Calculations with PBEsol in VASP provide the defect formation energy and gap between filled and empty levels of the 8 point defects in crystals that contain aluminium gathered in the table below.

| crystal | crystal structure | defect | defect formation energy (eV) | gap between filled and empty levels (eV) |
|---|---|---|---|---|
| Al2GaInN4 | P-42m | Al-on-In antisite, cell of 32 atoms | -3.17 | 2.010 |
| AlGa2As3 | Cm | Ga-on-Al antisite (site 1 of 2), cell of 24 atoms | 0.24 | 0.584 |
| AlGaSbAs | R3m | As-on-Ga antisite, cell of 28 atoms | 1.45 | 0.164 |
| AlInSbAs | R3m | Al-on-In antisite, cell of 28 atoms | -0.23 | 0.031 |
| Al2In2PN3 | Cm | Al-on-P antisite, cell of 32 atoms | 3.95 | 0.000 |
| Ga3AlAs4 | Cm | As vacancy (site 4 of 4), +1% biaxial strain in the (001) plane, cell of 31 atoms | 3.40 | 0.000 |
| AlGaCu2O4 | P-3m1 | Cu vacancy, −1.2% biaxial strain in the (0001) plane, cell of 31 atoms | 1.23 | 0.000 |
| InAlSb2 | Pmn2_1 | In vacancy, cell of 31 atoms | 2.16 | 0.000 |

Comparing the defect formation energy with the gap between filled and empty levels, one finds that a higher defect formation energy goes with a smaller gap between filled and empty levels in most of the table. The tendency does not hold everywhere. Compared with the Al-on-In antisite in AlInSbAs, the Ga-on-Al antisite in AlGa2As3 has the higher defect formation energy (0.24 eV against -0.23 eV) but a gap between filled and empty levels that is larger, 0.584 eV against 0.031 eV. Only neutral defects are treated, and each energy is for atoms exchanged with the pure elements.